# Calculated formation energy, elastic constant C44 and Young's modulus of crystals that contain lanthanum

The table below covers 7 crystals that contain lanthanum. For each one it gives the formation energy, elastic constant C44 and Young's modulus as I computed them with LDA in GPAW.

| crystal | structure | formation energy (eV/atom) | C44 (GPa) | Young's modulus (GPa) |
|---|---|---|---|---|
| LaZn | CsCl type | -0.2625 | 40.8 | 70 |
| LaY3Se4 | Pm-3m | -1.9219 | 13.1 | 92 |
| KLaO2 | R-3m | -2.9164 | 28.8 | 105 |
| La2YAlO6 | R-3 | -3.6934 | 33.7 | 128 |
| LaGa2 | P6/mmm | -0.7125 | 61.5 | 138 |
| LaScAlBiO6 | R3 | -3.1633 | 91.2 | 216 |
| LaB6 | Pm-3m | -0.5689 | 100.1 | 345 |

LaB6 has the highest Young's modulus in the table at 345 GPa, and LaZn has the lowest Young's modulus at 70 GPa. I see a tendency for a higher elastic constant C44 to come with a higher Young's modulus, with a few entries that don't follow it. It doesn't hold for every pair. For LaZn I get an elastic constant C44 of 40.8 GPa and a Young's modulus of 70 GPa, for KLaO2 an elastic constant C44 of 28.8 GPa and a Young's modulus of 105 GPa, so LaZn has the higher elastic constant C44 but its Young's modulus is lower.